# Results for crystals of space group Imma: formation energy and volume per atom

For 13 crystals of space group Imma we compute the formation energy and volume per atom with PBEsol in VASP 6.6.1. The table gives the values.

| crystal | formation energy (eV/atom) | volume per atom (Å³) |
|---|---|---|
| LaIn2 | -0.56 | 27.28 |
| HfSnTe2S2 | -0.63 | 26.62 |
| K2Li2TeS | -1.14 | 25.38 |
| Sr3SiO | -1.39 | 24.97 |
| Li2ZrTi | 0.12 | 19.56 |
| YAl4 | -0.36 | 18.63 |
| ZrAlAu | -0.61 | 17.62 |
| TiTaAl4 | -0.33 | 15.69 |
| TaVRe | -0.27 | 15.34 |
| VIr2W | -0.34 | 14.21 |
| ZrHfC2 | -0.98 | 12.48 |
| MgTiPtO4 | -2.06 | 11.85 |
| Mg2H3F | -1.03 | 10.31 |

The volume per atom spans from 10.31 Å³ for Mg2H3F to 27.28 Å³ for LaIn2. For these crystals, knowing the formation energy tells us little about the volume per atom.